# Worked example: volume per atom and density of crystals that contain nickel

We start from 19 crystals that contain nickel. For each of them the table gives the volume per atom and density, calculated at the PBEsol level with the unnamed plane-wave code.

```
crystal             volume per atom (Å³)  density (g/cm³)
YbAl2Ni (Cmcm)                     17.17             6.91
Ni6CuS16 (R-3)                     14.78             4.54
Ni3Si (Amm2)                       10.37             8.18
NiSi2 (fluorite)                   13.06             4.87
NiO2 (Cm)                          10.92             4.60
AlNi3 (P6_3/mmc)                   10.92             7.72
NiGe (Cmcm)                        12.85             8.48
NiSb2 (Pnnm)                       20.64             8.11
AlNi (P4/mmm)                      11.72             6.07
NiPt (R-3m)                        13.01            16.20
NiCl3 (P6_3/mcm)                   22.05             3.11
NiSn3 (Cu3Au type)                 21.42             8.04
AlNi4Bi (Cmmm)                     13.70             9.51
NiP (Pbca)                         12.25             6.08
NiSi (rock salt)                   12.84             5.61
TiNi (P2_1/m)                      13.22             6.69
Ni11Si4 (I4/mmm)                   10.81             7.76
Al3Ni5 (Cmmm)                      11.31             6.87
NiSi (Pmmn)                        11.30             6.38
```

The volume per atom is largest for NiCl3, at 22.05 Å³, and smallest for Ni3Si, at 10.37 Å³. The density does not follow the volume per atom in any recognisable way in this set. We use the relation density = mean atomic mass / volume per atom. With u for the mass and Å³ for the volume, the result times 1.6605 is in g/cm³. NiGe (12.85 Å³) and NiPt (13.01 Å³) are close in volume per atom, yet they stand well apart in density, at 8.48 g/cm³ and 16.20 g/cm³.